# Density, volume per atom and density of states near the Fermi level of crystals of space group P4/mmm

This section reports calculated values of the density, volume per atom and density of states near the Fermi level for 10 crystals of space group P4/mmm. All calculations were carried out in CP2K at the PBE+D3(BJ) level.

```
crystal  density (g/cm³)  volume per atom (Å³)  DOS within 0.2 eV of the Fermi level (states/eV per atom)
GaSb               6.694                  23.7                                                      0.467
CuAu              15.062                  14.4                                                      0.311
InCu6Sn            9.081                  14.1                                                      0.292
InAu              12.716                  20.4                                                      0.264
AgAu              14.938                  16.9                                                      0.262
CuPbPF             7.043                  18.9                                                      0.198
Al2AsN             4.384                  13.5                                                      0.181
CdSnS2             5.541                  22.1                                                      0.172
CuGePF             5.264                  14.7                                                      0.164
CuSnPF             5.553                  17.4                                                      0.146
```

The density ranges from 4.384 g/cm³ for Al2AsN to 15.062 g/cm³ for CuAu. Ordering the crystals by density shows that the density of states near the Fermi level mostly follows. Those with a higher density usually have a higher density of states near the Fermi level. The trend does not hold for all pairs. The density of AgAu is higher than that of GaSb (14.938 g/cm³ against 6.694 g/cm³), but its density of states near the Fermi level is lower (0.262 states/eV per atom against 0.467 states/eV per atom).